### A table of crystals that contain oxygen with their maximum atomic spin moments

Here are 7 crystals that contain oxygen together with their maximum atomic spin moments. These values are calculated, not measured: the method is optB88-vdW, and the program is SIESTA. A relaxation with PBE+D3(BJ) provided the crystal structures for these calculations. One column is different: the mean atomic mass is simply taken from the formula of each crystal.

| crystal | max. spin moment of an atom (μB) | mean atomic mass (u) |
|---|---|---|
| Cd3Cu2Sn3O8 (P4mm) | 0.000 | 59 |
| RuBiO3 (R-3) | 0.804 | 72 |
| Sr2CaFe2Sb2O8 (I4/mmm) | 2.321 | 47 |
| Sr2CdFe2Sb2O8 (I4/mmm) | 2.349 | 51 |
| Sr2MgFe2Sb2O8 (I4/mmm) | 2.398 | 46 |
| Sr2ZnFe2Sb2O8 (I4/mmm) | 2.475 | 48 |
| Ca2FeClO3 (P4/nmm) | 3.469 | 31 |

If we sort by maximum atomic spin moment, Ca2FeClO3 comes out on top with 3.469 μB and Cd3Cu2Sn3O8 ends up last with 0.000 μB. Here the two properties run against each other: where the maximum atomic spin moment is larger, the mean atomic mass is usually lower. A departure from this is found for RuBiO3 and Cd3Cu2Sn3O8. Although the maximum atomic spin moment of RuBiO3 is larger (0.804 μB versus 0.000 μB), its mean atomic mass is higher (72 u versus 59 u). Keep in mind that some of these crystals exist only on paper, and calculations of this kind cannot tell us whether all of them can be made.